**Point defects in crystals that contain gallium: change in volume per atom and distance to the site's neighbours**

The table below lists the change in volume per atom and distance to the site's neighbours of 9 point defects in crystals that contain gallium. All values were calculated with r2SCAN+D3(BJ) in GPAW 26.7.0.

```
crystal        crystal structure                                          defect  change in volume (%)  mean distance to neighbours (Å)
Ga2InSe3                    P3m1                       I-doped, cell of 36 atoms                  1.88                             2.82
BaGa4Se7                      Pc                       I-doped, cell of 24 atoms                  4.25                             2.82
GaSe                    P6_3/mmc                                          25% Bi                  4.73                             2.78
GaTlTeSe                     R3m                      Br-doped, cell of 28 atoms                  0.29                             2.69
Ga3InSe4                    P3m1                      Bi-doped, cell of 32 atoms                  1.09                             2.69
Ga4Se3S                       Pm                      Br-doped, cell of 32 atoms                  0.01                             2.64
Al2GaInSb2As2                 Pm  25% S, +1.2% biaxial strain in the (001) plane                 -1.04                             2.60
Ga2TeSe                    P-6m2                      Sb-doped, cell of 32 atoms                 -1.17                             2.60
Li2GaPTe                  P4/mmm                                          25% Si                 -0.55                             2.41
```

The mean distance to the site's neighbours is 2.57 Å for the 3 crystals that contain tellurium and 2.73 Å for all others. Crystals with a larger change in volume per atom mostly have a larger distance to the site's neighbours as well, though this is a tendency and not a strict rule. GaSe with 25% Bi and I-doped Ga2InSe3 go against this trend. GaSe with 25% Bi has the larger change in volume per atom of the two (4.73 % against 1.88 %), yet its distance to the site's neighbours (2.78 Å) is smaller than that of I-doped Ga2InSe3 (2.82 Å).